This table gives calculated values of the lattice parameters a for 7 crystals of the ReO3 type. The calculations used PBE as implemented in VASP. The mean atomic mass follows from the formula alone and does not come from the calculations.

| crystal | mean atomic mass (u) | a (Å) |
|---|---|---|
| RhH3 | 26 | 3.3306 |
| GaO3 | 29 | 3.8673 |
| FeSi3 | 35 | 4.3072 |
| Si3As | 40 | 4.8788 |
| Li3Dy | 46 | 5.6415 |
| GaSb3 | 109 | 5.4695 |
| Er3H | 126 | 4.9443 |

The lattice parameter a ranges from 3.3306 Å for RhH3 to 5.6415 Å for Li3Dy. There is a tendency for a higher mean atomic mass to go with a larger lattice parameter a. The trend does not hold everywhere. Compared with Li3Dy, Er3H has a higher mean atomic mass (126 u against 46 u), but its lattice parameter a is smaller (4.9443 Å against 5.6415 Å).